The table lists the minimum optical phonon frequency and maximum zone-centre phonon frequency without LO shift of 7 crystals of space group Cm, calculated with MACE-MPA-0+D3(BJ) in MACE 0.3.16.

```
crystal     min. optical phonon at Γ (cm⁻¹)  max. phonon at Γ, no LO shift (cm⁻¹)
InBi4SbTe9                            37.11                                 158.5
Zn4Cd4Te7S                            23.72                                 264.3
Hf4Se7S                               23.82                                 289.9
In6SbAsP4                             46.14                                 326.8
WMo2Se6                               68.01                                 328.9
W2MoSe2S4                             88.65                                 431.1
ZnSn5O6                               43.21                                 528.2
```

In most cases the minimum optical phonon frequency is higher where the maximum zone-centre phonon frequency without LO shift is higher. For ZnSn5O6 and WMo2Se6 the trend does not hold: ZnSn5O6 has the higher maximum zone-centre phonon frequency without LO shift (528.2 cm⁻¹, 328.9 cm⁻¹ for WMo2Se6), and its minimum optical phonon frequency of 43.21 cm⁻¹ is lower than the 68.01 cm⁻¹ of WMo2Se6. The minimum optical phonon frequency of W2MoSe2S4, 88.65 cm⁻¹, is the maximum of the set. The minimum, 23.72 cm⁻¹, belongs to Zn4Cd4Te7S. These calculations do not establish whether all of these crystals can be synthesised. Some are known only as computed structures.